Results for films with (111) faces: density of states near the Fermi level, mean nearest-neighbour distance and work function

For 10 films with (111) faces, density of states near the Fermi level, mean nearest-neighbour distance and work function were calculated with PBEsol in the unnamed plane-wave code and are tabulated below.

```
crystal       crystal structure                     film  DOS within 0.2 eV of the Fermi level (states/eV per atom)  mean nearest-neighbour distance (Å)  work function (eV)
AcLaAg2(111)                  –   9 Å, Ag at the surface                                                       1.44                               3.1900                 3.1
Ru(111)                       –  11 Å, Ru at the surface                                                       1.23                               2.5995                 5.1
HfRh3(111)           Cu3Au type                   11.2 Å                                                       1.04                               2.7006                 4.7
ThTl3(111)           Cu3Au type                    5.5 Å                                                       1.03                               3.0966                 3.6
W(111)                      bcc                    6.4 Å                                                       0.93                               2.6177                 4.2
Cu2Ru3(111)                   –  11 Å, Cu at the surface                                                       0.92                               2.6166                 4.8
FeNi3(111)                    –   8 Å, Ni at the surface                                                       0.83                               2.4137                 5.2
Mo(111)                       –  10 Å, Mo at the surface                                                       0.74                               2.5632                 4.1
MnBe3(111)           Cu3Au type                   11.2 Å                                                       0.52                               2.2102                 5.3
NiSi2(111)                    –  12 Å, Si at the surface                                                       0.30                               2.3111                 4.6
```

With 1.44 states/eV per atom, AcLaAg2(111) tops the table in density of states near the Fermi level. At the bottom is NiSi2(111), with 0.30 states/eV per atom. Where the mean nearest-neighbour distance is larger, the density of states near the Fermi level is usually higher too. This does not hold for ThTl3(111) and Ru(111). Although ThTl3(111) has the larger mean nearest-neighbour distance (3.0966 Å against 2.5995 Å), its density of states near the Fermi level of 1.03 states/eV per atom is lower than the 1.23 states/eV per atom of Ru(111). Ru(111) and Mo(111) have nearly the same mean nearest-neighbour distance (2.5995 Å, 2.5632 Å) but clearly different densities of states near the Fermi level (1.23 states/eV per atom, 0.74 states/eV per atom).